## Results for aluminium-doped crystals: distance to the site's neighbours and change in volume per atom

For each of 11 aluminium-doped crystals, the table gives distance to the site's neighbours and change in volume per atom. Values are results of PET-OMat-S calculations carried out with UPET 0.3.1.

```
crystal,crystal structure,defect,mean distance to neighbours (Å),change in volume (%)
SiGeO4,C2,"Al-doped, cell of 36 atoms",1.75,1.8
Si2Ge,P3m1,"Al-doped, cell of 24 atoms",2.44,1.4
Si4SnC5,R3m,"Al-doped, cell of 40 atoms",2.01,1.0
La3Si2,P4/mbm,"Al-doped, cell of 30 atoms",2.51,0.9
SiC,zinc blende,"Al-doped, cell of 54 atoms",1.99,0.8
WSi2,I4/mmm,"Al-doped, cell of 27 atoms",2.65,0.6
Si2GeSnC2,P3m1,"Al-doped, cell of 36 atoms",1.97,0.0
Li6ZnO4,P4_2/nmc,"Al-doped, cell of 44 atoms",1.82,-0.4
Zn2AuPtGe2,R3m,"Al-doped, cell of 24 atoms",2.84,-0.5
Si7Sn,P3m1,"Al-doped, cell of 32 atoms",2.42,-1.3
Mg3ZnSn2O8,R-3m,"Al-doped, cell of 28 atoms",1.84,-3.0
```

The change in volume per atom ranges from -3.0 % for Al-doped Mg3ZnSn2O8 to 1.8 % for Al-doped SiGeO4. In these data the change in volume per atom is not a useful indicator of the distance to the site's neighbours.